# Computed density of states near the Fermi level and work function for a set of films with (100) faces that contain silicon

For 7 films with (100) faces that contain silicon, the density of states near the Fermi level and work function were calculated with HISS using the unnamed plane-wave code, and the results are collected in the table below. The crystal structures were relaxed beforehand with PBEsol.

| crystal | film | DOS within 0.2 eV of the Fermi level (states/eV per atom) | work function (eV) |
|---|---|---|---|
| Ca5Co6Ni4Si10(100) | 10 Å, Ni at the surface | 0.271 | 3.942 |
| YCu2Si2(100) | 8 Å, Cu at the surface | 0.282 | 4.240 |
| CaCo2Si2(100) | 10 Å, Co at the surface | 0.282 | 4.072 |
| YCuAgSi2(100) | 8 Å, Ag at the surface | 0.292 | 4.408 |
| YCuAuSi2(100) | 8 Å, Au at the surface | 0.311 | 4.419 |
| Ca5Zn4Co6Si10(100) | 10 Å, Zn at the surface | 0.342 | 4.432 |
| YNiCuSi2(100) | 8 Å, Ni at the surface | 0.516 | 4.300 |

- At 0.516 states/eV per atom, the density of states near the Fermi level of YNiCuSi2(100) is the highest in the set. At the other end, Ca5Co6Ni4Si10(100) has a density of states near the Fermi level of 0.271 states/eV per atom.
- Crystals with a higher density of states near the Fermi level generally have a larger work function as well, although the trend is not without exceptions.
- Compare YNiCuSi2(100) with YCuAuSi2(100): the former has the higher density of states near the Fermi level, at 0.516 states/eV per atom against 0.311 states/eV per atom, but its work function of 4.300 eV is smaller than the 4.419 eV of YCuAuSi2(100).